For 9 crystals that contain manganese, net spin moment per atom outside the frozen 4f shells and volume per atom were calculated with PBE, using VASP. Unlike the other columns, mean atomic mass needs no calculation beyond the formula.

| crystal | structure | net moment per atom, without frozen 4f (μB) | mean atomic mass (u) | volume per atom (Å³) |
|---|---|---|---|---|
| TmMnB2 | Pnma | 0.00 | 61 | 12.40 |
| SmMnSiB3 | Pbam | 0.00 | 44 | 11.66 |
| Ho3Mn2Ag3S8 | P-4 | 0.00 | 74 | 25.05 |
| Dy4MnS7 | Cm | 0.00 | 77 | 21.97 |
| Dy4MnAl12 | Im-3m | 0.12 | 61 | 18.88 |
| Dy4MgMn | F-43m | 0.26 | 122 | 26.89 |
| TbMn9Si4 | I4/mcm | 0.46 | 55 | 12.70 |
| Sm2Mn2In | P4/mbm | 1.11 | 105 | 23.04 |
| Pr5Mn11Ni6 | Cmmm | 1.76 | 76 | 17.77 |

A larger volume per atom is mostly found in crystals whose mean atomic mass is higher. The trend fails for Dy4MnS7 against Ho3Mn2Ag3S8. Mean atomic mass: 77 u and 74 u. Volume per atom: 21.97 Å³ and 25.05 Å³. So Dy4MnS7 has the higher mean atomic mass, yet its volume per atom is smaller. The 3 crystals that contain dysprosium have a mean volume per atom of 22.58 Å³, the others one of 17.10 Å³. Dy4MgMn has the largest volume per atom in the table, 26.89 Å³, and SmMnSiB3 the smallest, 11.66 Å³.

Densities from PBE are usually slightly too low, because its volumes are slightly larger than measured.